Results for crystals that contain bromine: band gap, density and mean nearest-neighbour distance

We calculated band gap, density and mean nearest-neighbour distance for 13 crystals that contain bromine with optB86b-vdW in VASP, and the results are collected in the table below. The mean atomic mass in the table is not a calculated result. It follows directly from the formula.

\begin{tabular}{lrrrrr}
\hline
crystal & structure & band gap (eV) & mean atomic mass (u) & density (g/cm³) & mean nearest-neighbour distance (Å) \\
\hline
CsBr & CsCl type & 4.52 & 106 & 4.548 & 3.70 \\
TlBr & CsCl type & 1.82 & 142 & 7.600 & 3.43 \\
KBr & CsCl type & 4.08 & 60 & 3.216 & 3.42 \\
PbBr2 & Cmce & 2.41 & 122 & 5.701 & 3.04 \\
WAsBr & P-6m2 & 0.00 & 113 & 9.295 & 2.61 \\
WAsBr & P3m1 & 0.00 & 113 & 9.323 & 2.61 \\
WAsBr & P-3m1 & 0.00 & 113 & 9.260 & 2.59 \\
WAsBr & P6\_3mc & 0.58 & 113 & 9.181 & 2.58 \\
TiSnBr6 & Fm-3m & 1.28 & 81 & 3.377 & 2.56 \\
CuBr & zinc blende & 0.46 & 72 & 5.245 & 2.45 \\
NaTiBrN & R3m & 0.00 & 41 & 4.260 & 2.37 \\
Cd2Bi2BrClO4 & Pm & 2.76 & 82 & 6.926 & 2.29 \\
MgZr2BrN3 & P4/mmm & 0.00 & 47 & 5.443 & 2.25 \\
\hline
\end{tabular}

The density is highest for WAsBr (P3m1), at 9.323 g/cm³, and lowest for KBr, at 3.216 g/cm³. Sorting by mean atomic mass mostly sorts by density as well: crystals with a higher mean atomic mass generally show a higher density. TlBr and WAsBr (P3m1) are a case where it does not hold. TlBr has 142 u for mean atomic mass and WAsBr (P3m1) has 113 u, yet the density of TlBr is lower, at 7.600 g/cm³ against 9.323 g/cm³. Even with heavier atoms, TlBr comes out less dense than WAsBr (P3m1). That is down to volume per atom: 31.1 Å³ for TlBr versus 20.1 Å³ for WAsBr (P3m1). The 4 crystals that contain tungsten have a mean density of 9.265 g/cm³, against 5.146 g/cm³ for the rest. Look at TiSnBr6 and Cd2Bi2BrClO4: with mean atomic mass at 81 u and 82 u they are close, yet the density is 3.377 g/cm³ for one and 6.926 g/cm³ for the other. One caveat: not all of these crystals are known to be makeable, and calculations of this kind do not settle that. Some are paper-only.